### Calculated substitution energy and density of states near the Fermi level of arsenic-doped crystals that contain carbon

For 8 arsenic-doped crystals that contain carbon, the substitution energy and density of states near the Fermi level were computed with PBE in CP2K, and the results appear in the table.

| crystal | crystal structure | defect | substitution energy (eV) | DOS within 0.4 eV of the Fermi level (states/eV per atom) |
|---|---|---|---|---|
| Ge7C | P-43m | As-doped, cell of 32 atoms | -2.505 | 0.12 |
| Si5C | C2/m | As-doped, cell of 24 atoms | 0.205 | 0.14 |
| Si2GeC | Cm | As-doped, cell of 32 atoms | 0.382 | 0.14 |
| Si3GeC2 | Cmc2_1 | As-doped, cell of 24 atoms | 1.744 | 0.16 |
| Ta2Si3C5 | R3m | As-doped, cell of 30 atoms | 0.384 | 0.23 |
| WSi2C3 | P3m1 | As-doped, cell of 48 atoms | 3.033 | 0.30 |
| TiWPC | P-6m2 | As-doped, cell of 32 atoms | 0.631 | 0.38 |
| Mo4BP2C | P-3m1 | As-doped, cell of 32 atoms | 0.606 | 0.65 |

The substitution energy ranged from -2.505 eV for As-doped Ge7C to 3.033 eV for As-doped WSi2C3. Where the substitution energy was higher, the density of states near the Fermi level was usually higher too. The tendency did not hold for As-doped Si3GeC2 and As-doped Mo4BP2C. Although As-doped Si3GeC2 had the higher substitution energy, 1.744 eV against 0.606 eV, its density of states near the Fermi level was lower (0.16 states/eV per atom against 0.65 states/eV per atom).

Here the defects were neutral. Atoms added or removed were exchanged with the pure elements, and the energies reflect that.